# Crystals that contain carbon: density of states near the Fermi level and volume per atom

Calculations with BLYP in SIESTA gave the density of states near the Fermi level and volume per atom listed here. The table holds 8 crystals that contain carbon.

```
crystal    structure  DOS within 0.2 eV of the Fermi level (states/eV per atom)  volume per atom (Å³)
ScReC2      P6_3/mmc                                                       0.06                11.226
TaWC2          P-6m2                                                       0.45                11.448
ZrTiW2C4        C2/m                                                       0.34                11.448
Cr2AlC      P6_3/mmc                                                       0.89                11.597
TaNb3C2N2       Pmm2                                                       0.59                11.728
Ta6CN2          P312                                                       0.32                14.046
Ta6CN2         P-31m                                                       0.34                14.073
Nb6CN2         P-31m                                                       0.40                14.291
```

Nb6CN2 has the largest volume per atom, at 14.291 Å³. ScReC2 has the smallest, at 11.226 Å³. Density of states near the Fermi level does not tell us much about volume per atom here. There is no clear pattern. Consider the 4 crystals that contain nitrogen. On average their volume per atom is 13.534 Å³. The remaining crystals average 11.430 Å³. The volumes here come from BLYP. They are usually slightly too large, so the densities are slightly too low.